Listed are 7 crystals of space group Pmmm that contain selenium with their mean nearest-neighbour distance, lattice parameter b and minimum optical phonon frequency, as calculated with PET-OMAD-S in UPET.

| crystal | mean nearest-neighbour distance (Å) | b (Å) | min. optical phonon at Γ (cm⁻¹) |
|---|---|---|---|
| Sn6Te3SeS2 | 3.015 | 6.10 | -102.09 |
| SnPb3Se2S2 | 2.967 | 5.96 | -68.58 |
| Hg6Te3SeS2 | 2.863 | 5.78 | -79.14 |
| Ge6Te3SeS2 | 2.821 | 5.70 | -147.16 |
| Ge4Se3S | 2.732 | 5.51 | -111.53 |
| InAg3Se2 | 2.655 | 5.36 | -70.49 |
| Na6SeC | 2.611 | 5.34 | -84.69 |

The minimum optical phonon frequency is highest for SnPb3Se2S2, at -68.58 cm⁻¹, and lowest for Ge6Te3SeS2, at -147.16 cm⁻¹. There is no evident relation between the minimum optical phonon frequency and the lattice parameter b among the crystals listed. Of the crystals listed, 3 contain tellurium. Their mean minimum optical phonon frequency is -109.46 cm⁻¹, compared with -83.82 cm⁻¹ for the others.

In the phonon table, a negative frequency stands for an imaginary one. Any structure that has such a frequency is not stable in this form.